**Computed ionisation energy and minimum direct gap for a set of films that contain germanium**

Listed below are 20 films that contain germanium with their ionisation energy and minimum direct gap. All values were computed with r2SCAN using GPAW 26.7.0.

\begin{tabular}{lrrrr}
\hline
crystal & crystal structure & film & ionisation energy (eV) & minimum direct gap (eV) \\
\hline
Sc2HfGeO7(010) & Cm & 4.4 Å & 5.984 & 3.9 \\
SiGeO4(100) & Cmmm & 9.1 Å & 8.171 & 3.4 \\
MgGeO3(001) & Pnma & 5.0 Å & 6.453 & 3.0 \\
CsGeBr2Cl(010) & Cm & 16.0 Å & 5.801 & 2.6 \\
GeSnO4(100) & I-4m2 & 7.8 Å & 7.021 & 2.5 \\
ZrSiGe2O8(010) & Cmmm & 9.6 Å & 7.160 & 2.4 \\
MgGeO2(001) & Pnma & 10.1 Å & 5.597 & 2.2 \\
Si3Ge(110) & Pmma & 6.9 Å, H-capped & 5.568 & 2.2 \\
GeSnN2(010) & Ima2 & 7.7 Å & 4.762 & 2.1 \\
SiGe(110) & Imm2 & 10.3 Å, H-capped & 4.591 & 1.7 \\
SiGeSn(11-20) & P3m1 & 8.3 Å, H-capped & 4.633 & 1.4 \\
CuGeAsSe(11-20) & R3m & 3.9 Å & 5.345 & 1.1 \\
Ge2SnTe2Se(11-20) & P3m1 & 8.4 Å & 4.992 & 1.1 \\
ZnGeN2(11-20) & R3m & 4.8 Å & 5.761 & 1.0 \\
Ge3Sn(10-10) & P-3m1 & 7.2 Å, H-capped & 4.536 & 0.9 \\
GeTe(11-20) & R3m & 6.3 Å & 5.111 & 0.9 \\
GeSnTe2(010) & Cm & 10.7 Å & 4.848 & 0.8 \\
Mg2Ge(110) & antifluorite & 13.5 Å & 3.978 & 0.8 \\
Ca2Ge(010) & Pnma & 7.2 Å & 3.267 & 0.2 \\
GeSn(001) & Pmma & 12.3 Å, H-capped & 4.689 & 0.2 \\
\hline
\end{tabular}

The ionisation energy ranges from 3.267 eV for Ca2Ge(010) to 8.171 eV for SiGeO4(100). Crystals with a higher ionisation energy tend to have a larger minimum direct gap. The trend does not hold for GeTe(11-20) relative to SiGe(110): ionisation energy 5.111 eV against 4.591 eV, minimum direct gap 0.9 eV against 1.7 eV. The crystal with the higher ionisation energy thus has the smaller minimum direct gap. Mean ionisation energy: 6.731 eV for the 6 crystals that contain oxygen, 4.849 eV for the rest.